# Ionisation energy, minimum direct gap and electron affinity for films with (001) faces

Below are the ionisation energy, minimum direct gap and electron affinity of 12 films with (001) faces, as calculated using PW91 in GPAW. All structures were first relaxed at the PBEsol level.

\begin{tabular}{lrrrrr}
\hline
crystal & crystal structure & film & ionisation energy (eV) & minimum direct gap (eV) & electron affinity (eV) \\
\hline
PbSe(001) & rock salt & 9.2 Å & 4.413 & 0.689 & 3.723 \\
PbTe(001) & rock salt & 16.1 Å & 4.414 & 0.861 & 3.553 \\
SnO2(001) & rutile & 6.4 Å & 6.988 & 0.903 & 6.085 \\
Si(001) & diamond & 16.3 Å, H-capped & 4.920 & 0.924 & 3.996 \\
SiO2(001) & P4\_32\_12 & 4.6 Å & 6.283 & 1.829 & 4.455 \\
ZnP2(001) & P4\_12\_12 & 4.6 Å & 5.057 & 1.880 & 3.521 \\
ZrTiO4(001) & P2/c & 12.7 Å & 6.132 & 2.270 & 3.862 \\
ZnO(001) & rock salt & 19.2 Å & 5.153 & 2.319 & 4.263 \\
TeO2(001) & – & 9 Å, Te at the surface & 5.317 & 2.652 & 2.880 \\
Si2Te3O10(001) & – & 9 Å, Si at the surface & 6.447 & 3.378 & 3.110 \\
Li2HIO(001) & Pnma & 13.0 Å & 5.852 & 3.839 & 2.014 \\
MgZr2O5(001) & Cmcm & 15.6 Å & 5.449 & 3.849 & 1.862 \\
\hline
\end{tabular}

The data suggest that the electron affinity is generally smaller for crystals with a larger minimum direct gap. SiO2(001) and PbSe(001) are an exception: the minimum direct gap of SiO2(001) is larger (1.829 eV against 0.689 eV), but its electron affinity of 4.455 eV is larger than that of PbSe(001) (3.723 eV). Averaged over the 8 crystals that contain oxygen, the minimum direct gap is 2.630 eV. For the others the mean is 1.089 eV. MgZr2O5(001) shows the largest minimum direct gap in the table, at 3.849 eV, whilst PbSe(001) shows the smallest, at 0.689 eV.